The table below lists the calculated elastic constant C13 and density of 10 crystals that contain carbon, obtained with PET-OMat-S in UPET 0.3.1.

\begin{tabular}{lrrr}
\hline
crystal & structure & C13 (GPa) & density (g/cm³) \\
\hline
Na6SeC & R-3m & 5.30 & 1.719 \\
Si3Ge2C & P3m1 & 48.17 & 3.769 \\
TiMo3C4 & P3m1 & 94.33 & 6.601 \\
HfTiC2 & P6\_3mc & 100.50 & 7.412 \\
Zr3HfC3N & R3m & 120.64 & 8.190 \\
LuNbC2 & R-3m & 122.00 & 9.519 \\
TiTaVC3 & I4mm & 123.57 & 8.541 \\
HfNbMo2C2 & P3m1 & 137.71 & 9.778 \\
GdB3C3 & R3m & 153.03 & 5.371 \\
TaCr2CN2 & P3m1 & 155.23 & 9.814 \\
\hline
\end{tabular}

Next, set density against elastic constant C13. On the whole, the crystals with a higher density are those with a higher elastic constant C13. Zr3HfC3N runs against this trend. Its density is higher than that of GdB3C3 (8.190 g/cm³ against 5.371 g/cm³), yet its elastic constant C13 is lower (120.64 GPa against 153.03 GPa). Reading down the column, TaCr2CN2 has the highest elastic constant C13, 155.23 GPa, and Na6SeC the lowest, 5.30 GPa.